Listed below are the mean nearest-neighbour distance and work function of 10 sheets that contain selenium, each computed at the PBE+D3(BJ) level with VASP.

```
crystal            form  mean nearest-neighbour distance (Å)  work function (eV)
ZrSnSe2S2  single layer                                2.620                5.91
ZrSnSe4        3 layers                                2.695                5.83
NbSeS          4 layers                                2.512                5.60
NbWSe2S2   single layer                                2.464                5.59
NbSe2          5 layers                                2.596                5.59
TiSe2          5 layers                                2.542                5.32
MoSe2          4 layers                                2.529                5.05
NiPSeS2    single layer                                2.157                5.04
VSeS           3 layers                                2.376                4.89
NiSe           3 layers                                2.353                4.82
```

The mean nearest-neighbour distance tended to be larger where the work function was larger, with some exceptions. For NbSeS and TiSe2, the relation was reversed: NbSeS had the larger work function (5.60 eV, compared with 5.32 eV), yet its mean nearest-neighbour distance (2.512 Å) was smaller than that of TiSe2 (2.542 Å). The largest work function in the set belonged to ZrSnSe2S2, at 5.91 eV, while NiSe had the smallest work function, at 4.82 eV.